Calculations with SevenNet-l3i5, carried out in SevenNet, provide the mean nearest-neighbour distance, formation energy and maximum zone-centre phonon frequency without LO shift of the 19 crystals of four elements listed below.

```json
[
  {"crystal": "Li2Nb2S3O3", "structure": "R3", "mean nearest-neighbour distance (Å)": 2.146, "formation energy (eV/atom)": -1.58, "max. phonon at Γ, no LO shift (cm⁻¹)": 704},
  {"crystal": "Pd2IrRuGe2", "structure": "P-6m2", "mean nearest-neighbour distance (Å)": 2.569, "formation energy (eV/atom)": -0.19, "max. phonon at Γ, no LO shift (cm⁻¹)": 243},
  {"crystal": "Zr3Hf3Ti2O16", "structure": "C2", "mean nearest-neighbour distance (Å)": 1.986, "formation energy (eV/atom)": -3.31, "max. phonon at Γ, no LO shift (cm⁻¹)": 756},
  {"crystal": "HfNbSi2O8", "structure": "P2", "mean nearest-neighbour distance (Å)": 1.832, "formation energy (eV/atom)": -2.67, "max. phonon at Γ, no LO shift (cm⁻¹)": 843},
  {"crystal": "Sr2NbPbO6", "structure": "Fm-3m", "mean nearest-neighbour distance (Å)": 2.237, "formation energy (eV/atom)": -2.24, "max. phonon at Γ, no LO shift (cm⁻¹)": 717},
  {"crystal": "RbScRu2O6", "structure": "P4/mmm", "mean nearest-neighbour distance (Å)": 2.097, "formation energy (eV/atom)": -1.41, "max. phonon at Γ, no LO shift (cm⁻¹)": 839},
  {"crystal": "ZrHfNiSi2", "structure": "I-4m2", "mean nearest-neighbour distance (Å)": 2.552, "formation energy (eV/atom)": -0.54, "max. phonon at Γ, no LO shift (cm⁻¹)": 494},
  {"crystal": "TlPd6BBi", "structure": "P-6", "mean nearest-neighbour distance (Å)": 2.513, "formation energy (eV/atom)": -0.17, "max. phonon at Γ, no LO shift (cm⁻¹)": 399},
  {"crystal": "Cu5Ag7Sn3Sb", "structure": "Pmm2", "mean nearest-neighbour distance (Å)": 2.802, "formation energy (eV/atom)": 0.05, "max. phonon at Γ, no LO shift (cm⁻¹)": 163},
  {"crystal": "Cd2GeSnO6", "structure": "R3", "mean nearest-neighbour distance (Å)": 2.013, "formation energy (eV/atom)": -1.36, "max. phonon at Γ, no LO shift (cm⁻¹)": 668},
  {"crystal": "Mg4ZrGeO8", "structure": "C2/m", "mean nearest-neighbour distance (Å)": 1.981, "formation energy (eV/atom)": -2.58, "max. phonon at Γ, no LO shift (cm⁻¹)": 681},
  {"crystal": "TiAlWMo", "structure": "F-43m", "mean nearest-neighbour distance (Å)": 2.731, "formation energy (eV/atom)": -0.23, "max. phonon at Γ, no LO shift (cm⁻¹)": 315},
  {"crystal": "Sr4NbSbO8", "structure": "C2/m", "mean nearest-neighbour distance (Å)": 2.193, "formation energy (eV/atom)": -2.46, "max. phonon at Γ, no LO shift (cm⁻¹)": 605},
  {"crystal": "Ti2SnPb3O9", "structure": "P4mm", "mean nearest-neighbour distance (Å)": 2.040, "formation energy (eV/atom)": -2.01, "max. phonon at Γ, no LO shift (cm⁻¹)": 884},
  {"crystal": "ZrTaW2Si4", "structure": "Pm", "mean nearest-neighbour distance (Å)": 2.519, "formation energy (eV/atom)": -0.35, "max. phonon at Γ, no LO shift (cm⁻¹)": 461},
  {"crystal": "ZrAl2PbO6", "structure": "R32", "mean nearest-neighbour distance (Å)": 1.988, "formation energy (eV/atom)": -2.51, "max. phonon at Γ, no LO shift (cm⁻¹)": 740},
  {"crystal": "Cr6PdRuN2", "structure": "P4/mmm", "mean nearest-neighbour distance (Å)": 2.065, "formation energy (eV/atom)": -0.28, "max. phonon at Γ, no LO shift (cm⁻¹)": 912},
  {"crystal": "ZrTi2TaN4", "structure": "C2/m", "mean nearest-neighbour distance (Å)": 2.135, "formation energy (eV/atom)": -1.55, "max. phonon at Γ, no LO shift (cm⁻¹)": 572},
  {"crystal": "TaAlGe2O6", "structure": "Fm-3m", "mean nearest-neighbour distance (Å)": 2.057, "formation energy (eV/atom)": -1.89, "max. phonon at Γ, no LO shift (cm⁻¹)": 911}
]
```

The maximum zone-centre phonon frequency without LO shift ranges from 163 cm⁻¹ for Cu5Ag7Sn3Sb to 912 cm⁻¹ for Cr6PdRuN2. In general, crystals with a higher maximum zone-centre phonon frequency without LO shift have a smaller mean nearest-neighbour distance, although the relation is not strict. The tendency is not followed by Cr6PdRuN2 and Mg4ZrGeO8. Here Cr6PdRuN2 has the higher maximum zone-centre phonon frequency without LO shift, 912 cm⁻¹ compared with 681 cm⁻¹, while its mean nearest-neighbour distance of 2.065 Å is larger than the value of 1.981 Å for Mg4ZrGeO8. For the 11 crystals in the table that contain oxygen, the mean maximum zone-centre phonon frequency without LO shift amounts to 759 cm⁻¹. The remaining crystals average 445 cm⁻¹.